Computed values for films with (010) faces: mean nearest-neighbour distance and surface energy

The table summarizes MACE-MPA-0 results from MACE 0.3.16 for the mean nearest-neighbour distance and surface energy of 8 films with (010) faces.

<table>
<tr><th>crystal</th><th>crystal structure</th><th>film</th><th>mean nearest-neighbour distance (Å)</th><th>surface energy (J/m²)</th></tr>
<tr><td>Na2SO4(010)</td><td>Fddd</td><td>7.3 Å</td><td>1.73</td><td>0.50</td></tr>
<tr><td>ZnAs(010)</td><td>Pbca</td><td>11.0 Å</td><td>2.47</td><td>0.50</td></tr>
<tr><td>ScAl2InO6(010)</td><td>P2_1/c</td><td>10.3 Å</td><td>1.86</td><td>0.78</td></tr>
<tr><td>AlNiCu(010)</td><td>Cm</td><td>8.2 Å</td><td>2.43</td><td>1.73</td></tr>
<tr><td>ZnSiN2(010)</td><td>Pna2_1</td><td>9.4 Å</td><td>1.79</td><td>2.05</td></tr>
<tr><td>Nb2W3(010)</td><td>Fmmm</td><td>9.0 Å</td><td>2.73</td><td>2.82</td></tr>
<tr><td>TaW(010)</td><td>Imma</td><td>4.6 Å</td><td>2.68</td><td>2.82</td></tr>
<tr><td>WMo(010)</td><td>Cmmm</td><td>11.3 Å</td><td>2.71</td><td>3.04</td></tr>
</table>

There is a general trend for the surface energy to be higher where the mean nearest-neighbour distance is larger. Not every crystal follows this pattern. Compare ZnAs(010) and ZnSiN2(010), whose mean nearest-neighbour distance values are 2.47 Å and 1.79 Å, respectively. Although the mean nearest-neighbour distance of ZnAs(010) is larger, its surface energy (0.50 J/m²) is lower than that of ZnSiN2(010) (2.05 J/m²). Among these crystals, Nb2W3(010) has the largest mean nearest-neighbour distance at 2.73 Å, while Na2SO4(010) has the smallest at 1.73 Å.